# Formation energy and volume per atom for a set of crystals of space group P4/mbm

For 14 crystals of space group P4/mbm, the table shows the formation energy and volume per atom. These were obtained from PBE+U calculations in VASP 6.6.1. The column with the mean atomic mass is not a computed result. It is derived from the formula.

| crystal | formation energy (eV/atom) | volume per atom (Å³) | mean atomic mass (u) |
|---|---|---|---|
| SrDy2MnO5 | -3.209 | 13.4 | 60.84 |
| CsK2VF7 | -3.131 | 18.2 | 35.91 |
| Rb2KCrF7 | -2.951 | 18.2 | 35.91 |
| Cs2RbMnF5 | -2.828 | 24.0 | 55.69 |
| RbNa2FeF5 | -2.738 | 15.8 | 31.36 |
| CsK2CoF5 | -2.724 | 19.5 | 40.56 |
| Rb2NaFeF5 | -2.660 | 19.8 | 38.31 |
| CsRb2NiF5 | -2.615 | 21.0 | 50.84 |
| Gd2MgPd2 | -0.718 | 23.2 | 110.33 |
| Gd2FeRh5B2 | -0.570 | 14.6 | 90.65 |
| Gd2Co2Pb | -0.205 | 21.4 | 127.91 |
| EuIn2Ni9 | -0.122 | 14.0 | 75.82 |
| EuIn2Co9 | 0.046 | 14.1 | 76.00 |
| Eu2MgRu2 | 0.255 | 24.1 | 106.07 |

No clear link between the mean atomic mass and the volume per atom can be seen here. The volume per atom of Eu2MgRu2 is 24.1 Å³, the largest in the table. The volume per atom of SrDy2MnO5 is 13.4 Å³, the smallest.